# Crystals that contain aluminium and their band gaps

The numbers below are calculated, not measured. They give band gaps for 11 crystals that contain aluminium, from LDA runs in GPAW 26.7.0. Before these runs, the structures were relaxed with a different method, PBE. The mean atomic mass only depends on the formula. It isn't one of the calculated values. Keep in mind that LDA tends to give smaller band gaps than measurements do.

| crystal | structure | band gap (eV) | mean atomic mass (u) |
|---|---|---|---|
| InAlN2 | R3m | 0.75 | 42.5 |
| AlGaInSb3 | P3m1 | 0.00 | 96.1 |
| Al4As3P | Cm | 1.35 | 45.5 |
| Al2GaInN4 | P3m1 | 1.06 | 36.8 |
| Al3GaIn2As6 | Cm | 0.32 | 69.2 |
| Al2InBN4 | P3m1 | 1.11 | 29.5 |
| AlInAsP | R3m | 0.83 | 61.9 |
| AlGa5Sb3N3 | Pm | 0.00 | 65.2 |
| YAlB2N4 | Pm | 0.96 | 24.2 |
| Al4CuPd | P4/mmm | 0.00 | 46.3 |
| Al4PdIr | P4/mmm | 0.00 | 67.8 |

For Al4CuPd the mean atomic mass is 46.3 u, for Al4As3P it is 45.5 u, so nearly the same. The band gap is 0.00 eV for Al4CuPd but 1.35 eV for Al4As3P. Mean atomic mass and band gap tend to go opposite ways. Where the mean atomic mass is higher, the band gap is usually smaller. Al4As3P and YAlB2N4 go against this. Al4As3P has the higher mean atomic mass of the two (45.5 u against 24.2 u), but its band gap is larger: 1.35 eV against 0.96 eV. There is a further exception in Al3GaIn2As6 and Al4CuPd. Al3GaIn2As6 has the higher mean atomic mass (69.2 u against 46.3 u), but its band gap of 0.32 eV is larger than the 0.00 eV of Al4CuPd.